Table of minimum direct gap and ionisation energy, films that contain cadmium

Listed here are 9 films that contain cadmium together with their minimum direct gap and ionisation energy, each calculated with WC in GPAW 26.7.0. Prior to these calculations, all structures had been relaxed using r2SCAN.

```
crystal             crystal structure    film  minimum direct gap (eV)  ionisation energy (eV)
Cd2TeSe(100)                   P4/nmm   4.2 Å                     0.74                     4.8
CdPbAsP(010)                       Cc   8.6 Å                     0.55                     4.9
CdSiTeC(11-20)                    R3m   7.8 Å                     0.72                     5.1
Cd3TeSeS(100)                    Imm2   8.7 Å                     1.14                     5.4
ZnCdTeSe(11-20)                   R3m   8.6 Å                     1.44                     5.5
Mg3Zn2CdTe6(10-10)               P31m  20.1 Å                     1.65                     5.5
CdSe(10-10)                  wurtzite   7.6 Å                     1.30                     5.7
ZnCd2SeS2(100)                  I-4m2   8.1 Å                     1.47                     5.7
CdF2(111)                    fluorite  12.5 Å                     3.35                     8.2
```

The ionisation energy ranges from 4.8 eV for Cd2TeSe(100) to 8.2 eV for CdF2(111). Crystals with a higher ionisation energy tend to have a larger minimum direct gap as well. CdSe(10-10) and Mg3Zn2CdTe6(10-10) run against this tendency. CdSe(10-10) has the higher ionisation energy of the two (5.7 eV against 5.5 eV), yet its minimum direct gap is smaller (1.30 eV against 1.65 eV). Taking the 5 crystals that contain tellurium as a group gives a mean ionisation energy of 5.3 eV, compared with 6.1 eV for the rest of the table.